Calculations with LDA in the unnamed code gave the distance to the site's neighbours and change in volume per atom of the 9 point defects in crystals that contain copper listed here.

```
crystal     crystal structure                                                               defect  mean distance to neighbours (Å)  change in volume (%)
GaCuGe2O6                  R3                                           Al-doped, cell of 40 atoms                           1.9212                 −1.21
Cu2AgSn                P2_1/m                                                               25% Fe                           2.6951                 −0.86
TiAlCu2               Heusler                                           Nb-doped, cell of 32 atoms                           2.6072                  0.60
SrCuSO                     Pm                                           Se-doped, cell of 32 atoms                           2.2457                  0.65
AlGaCu2Se4                I-4                                           Sb-doped, cell of 32 atoms                           2.5116                  1.46
NiCu                   P4/mmm                                                             12.5% Pt                           2.5185                  3.44
CoNiCu2                  P4mm  Au-doped, −3.6% biaxial strain in the (001) plane, cell of 36 atoms                           2.5162                  1.28
Cu2SnS3                    Cc                                                             8.33% Zn                           2.3107                  1.33
Al2CoCu                  Cmmm                                           Ni-doped, cell of 36 atoms                           2.4038                 −0.30
```

The change in volume per atom of a crystal here gave no useful indication of its distance to the site's neighbours. Of the crystals listed, NiCu with 12.5% Pt had the largest change in volume per atom, 3.44 %, and Al-doped GaCuGe2O6 had the smallest change in volume per atom, −1.21 %.